Each row of the table is one of 6 films with (311) faces, and the columns give the density of states near the Fermi level and work function. These numbers were not measured but calculated, with LDA in VASP 6.6.1. The crystal structures used here were relaxed beforehand with a different method, r2SCAN.

| crystal | crystal structure | film | DOS within 0.2 eV of the Fermi level (states/eV per atom) | work function (eV) |
|---|---|---|---|---|
| Pt(311) | fcc | 5.9 Å | 1.24 | 6.280 |
| Ir(311) | fcc | 13.9 Å | 1.14 | 5.612 |
| NiSi2(311) | fluorite | 19.5 Å | 0.27 | 5.087 |
| Ni3Si(311) | Cu3Au type | 7.3 Å | 0.92 | 4.995 |
| Al2Pt(311) | antifluorite | 14.2 Å | 0.44 | 4.584 |
| Ta(311) | bcc | 5.4 Å | 1.48 | 4.063 |

The crystal with the highest density of states near the Fermi level is Ta(311) (1.48 states/eV per atom), and the one with the lowest density of states near the Fermi level is NiSi2(311) (0.27 states/eV per atom). Sorting the crystals by density of states near the Fermi level does not bring any order into the work function. In this table, the two properties are not clearly related.